### Density and band gap of crystals of space group R3

For 8 crystals of space group R3, we calculated density and band gap with PBE in VASP 6.6.1. The results are in the table.

| crystal | density (g/cm³) | band gap (eV) |
|---|---|---|
| Al5Cu5Ru2 | 6.7 | 0.00 |
| MgHfZnSiO6 | 6.3 | 3.91 |
| KNaP2O6 | 3.2 | 4.43 |
| La5YO9 | 6.4 | 3.94 |
| MnCdSn2O6 | 6.4 | 0.00 |
| CoIrW3Mo3 | 14.8 | 0.00 |
| LuAlGa2S6 | 4.5 | 1.11 |
| Ga3Pd4Si | 9.1 | 0.00 |

Where the density is higher, the band gap is usually smaller. La5YO9 is an exception. Its density is higher than that of LuAlGa2S6 (6.4 g/cm³ against 4.5 g/cm³), but its band gap is larger (3.94 eV against 1.11 eV).